Calculations with r2SCAN, run in GPAW 26.7.0, provide the volume per atom, density and minimum direct gap of the 12 crystals of space group P-4m2 that contain nitrogen in the table below. The mean atomic mass in the table follows from the formula rather than from the calculations.

```
crystal   volume per atom (Å³)  density (g/cm³)  mean atomic mass (u)  minimum direct gap (eV)
RbCaScN2                 23.70             2.78                  39.7                     1.48
InAlN2                   12.81             5.51                  42.5                     1.55
GaInN2                   13.51             6.53                  53.1                     0.66
RbScZnN2                 18.95             3.92                  44.8                     2.28
RbScCdN2                 21.23             4.24                  54.2                     1.64
GaAlN2                   11.07             4.68                  31.2                     3.35
AlBN2                     8.08             3.38                  16.5                     3.65
AlIn5N6                  14.59             6.50                  57.1                     0.29
YGaN2                    14.72             5.26                  46.7                     2.15
NaTiCuN2                 13.88             3.88                  32.5                     1.63
B2AsN                     9.56             4.80                  27.6                     0.15
ScAlN2                   12.39             3.35                  25.0                     3.38
```

The volume per atom ranges from 8.08 Å³ for AlBN2 to 23.70 Å³ for RbCaScN2. In most cases, a crystal with a higher mean atomic mass also shows a larger volume per atom. The tendency does not hold for GaInN2 and RbCaScN2. Although GaInN2 has a higher mean atomic mass (53.1 u against 39.7 u), its volume per atom is smaller than that of RbCaScN2 (13.51 Å³ against 23.70 Å³). The mean volume per atom is 21.29 Å³ among the 3 crystals that contain rubidium, compared with 12.29 Å³ among the others.